### Crystals that contain lead: calculated formation energy, volume per atom and minimum optical phonon frequency

Listed below are 10 crystals that contain lead together with their formation energy, volume per atom and minimum optical phonon frequency, as calculated with MACE-MPA-0 in MACE 0.3.16. The mean atomic mass is included for reference. It comes from the formula, not from the calculations.

```
crystal	structure	formation energy (eV/atom)	volume per atom (Å³)	min. optical phonon at Γ (cm⁻¹)	mean atomic mass (u)
ZnPdRuPb	P4mm	0.028	16.907	64.3	120.0
CdSnPb2Se4	R3m	-0.514	27.813	37.8	120.2
Ge5Pb2C	P3m1	0.537	24.247	26.9	98.7
Li6NiPb2	P-62m	-0.107	18.721	21.7	57.2
Sr2NbPbO6	P4mm	-2.433	16.194	-41.0	57.1
Zr2SnPb3O9	Pm	-2.235	14.952	-61.5	71.1
HfSnPb3O7	I4mm	-1.937	15.338	-96.2	85.9
Ba4Zr5PbO15	Cmmm	-3.214	15.322	-98.7	58.1
Hg2Pb3S5	C2/m	-0.298	25.261	-102.0	118.3
SrHfTiPbO6	F-43m	-2.996	13.326	-122.5	61.7
```

As a rule, crystals with a higher minimum optical phonon frequency also tend to have a higher formation energy, though the tendency is not strict. One exception is Sr2NbPbO6: its minimum optical phonon frequency of -41.0 cm⁻¹ is higher than that of Hg2Pb3S5 (-102.0 cm⁻¹), but its formation energy, -2.433 eV/atom, is lower than the -0.298 eV/atom of Hg2Pb3S5.

Likewise, CdSnPb2Se4 and Li6NiPb2 do not follow the general pattern: the minimum optical phonon frequency is higher for CdSnPb2Se4 (37.8 cm⁻¹) than for Li6NiPb2 (21.7 cm⁻¹), while the formation energy is lower for CdSnPb2Se4 (-0.514 eV/atom) than for Li6NiPb2 (-0.107 eV/atom). In this set, no crystal exceeds ZnPdRuPb in minimum optical phonon frequency (64.3 cm⁻¹), and none falls below SrHfTiPbO6 (-122.5 cm⁻¹). If we separate out the 5 crystals that contain oxygen, their mean minimum optical phonon frequency comes to -84.0 cm⁻¹, while the rest average 9.7 cm⁻¹. By convention, imaginary phonon frequencies are reported as negative numbers, as in the table here. Any such entry means that the structure is not stable in the given form.